**Results for point defects in crystals that contain silicon: outward shift of the neighbours and maximum shift of a host atom**

The table lists the outward shift of the neighbours and maximum shift of a host atom of 12 point defects in crystals that contain silicon, calculated with PBE in CP2K 2026.2.

\begin{tabular}{lrrrr}
\hline
crystal & crystal structure & defect & mean outward shift of neighbours (Å) & max. shift of a host atom (Å) \\
\hline
SiSn7 & P-43m & Sn-on-Si antisite, cell of 32 atoms & 0.19 & 0.19 \\
Si2GeN4 & P2\_1/m & Si-on-Ge antisite, cell of 28 atoms & -0.08 & 0.09 \\
Si5Ge2SnC4 & Cm & Si-on-C antisite (site 2 of 4), cell of 24 atoms & 0.28 & 0.98 \\
CoSi2 & fluorite & Si vacancy, cell of 47 atoms & -0.14 & 0.14 \\
Si3Ge13 & Cm & Ge vacancy (site 1 of 10), cell of 31 atoms & -0.18 & 0.30 \\
Si2Ge3Sn & Cm & Ge-on-Sn antisite (site 2 of 2), cell of 24 atoms & -0.11 & 0.15 \\
SiGe5 & Cm & Ge-on-Si antisite, +1.5\% biaxial strain in the (11-20) plane, cell of 24 atoms & 0.04 & 0.05 \\
TiTa2Si4Ge2 & C2 & Si vacancy (next to 2 Ge, 7 Si, 2 Ta and 3 Ti), cell of 26 atoms & -0.03 & 0.13 \\
SiGe3 & R-3m & Si vacancy, cell of 31 atoms & -0.55 & 2.14 \\
Si3Ge4C & P3m1 & Ge-on-Si antisite (site 3 of 3), cell of 32 atoms & 0.04 & 0.04 \\
Pt2Si3 & P6\_3/mmc & Si-on-Pt antisite, cell of 40 atoms & 0.04 & 0.37 \\
Si7Ge & P-43m & Si vacancy (next to 1 Ge and 3 Si), cell of 31 atoms & -0.12 & 0.30 \\
\hline
\end{tabular}

Sorting by outward shift of the neighbours leaves the maximum shift of a host atom without a recognizable pattern. The 3 crystals that contain tin have a mean outward shift of the neighbours of 0.12 Å, the others a mean of -0.11 Å. Of all entries, the Si-on-C antisite in Si5Ge2SnC4 reaches the largest outward shift of the neighbours (0.28 Å), while the Si vacancy in SiGe3 shows the smallest (-0.55 Å).